Table of elastic constant C12 and transverse speed of sound for crystals that contain phosphorus

For 10 crystals that contain phosphorus, the table gives the elastic constant C12 and transverse speed of sound as calculated with rev-vdW-DF2 in CP2K 2026.2.

```
crystal           C12 (GPa)  transverse speed of sound (km/s)
BP (zinc blende)      73.68                             7.394
K2Pb2SbP (P3m1)       13.97                             1.568
Ag2PbPI (P3m1)        30.07                             1.471
K2Sn2SbP (P3m1)       15.40                             2.001
NbP (I4_1md)         150.30                             4.135
KSnP (P6_3mc)         17.03                             2.340
K2CuPCl6 (Fm-3m)      28.57                             2.442
In3AsP2 (I-4m2)       26.19                             2.362
In2BP3 (I-4m2)        34.40                             2.892
AlP (wurtzite)        56.35                             4.491
```

Elastic constant C12 and transverse speed of sound mostly rise together: a higher elastic constant C12 usually means a higher transverse speed of sound. Compare Ag2PbPI and KSnP: the elastic constant C12 of Ag2PbPI is higher (30.07 GPa against 17.03 GPa), but its transverse speed of sound is lower (1.471 km/s against 2.340 km/s). The 4 crystals that contain potassium have a mean transverse speed of sound of 2.088 km/s, the others one of 3.791 km/s. Of all entries, BP has the highest transverse speed of sound (7.394 km/s) and Ag2PbPI the lowest transverse speed of sound (1.471 km/s). Some of these crystals exist only on paper, and calculations like these cannot tell whether all of them can be made.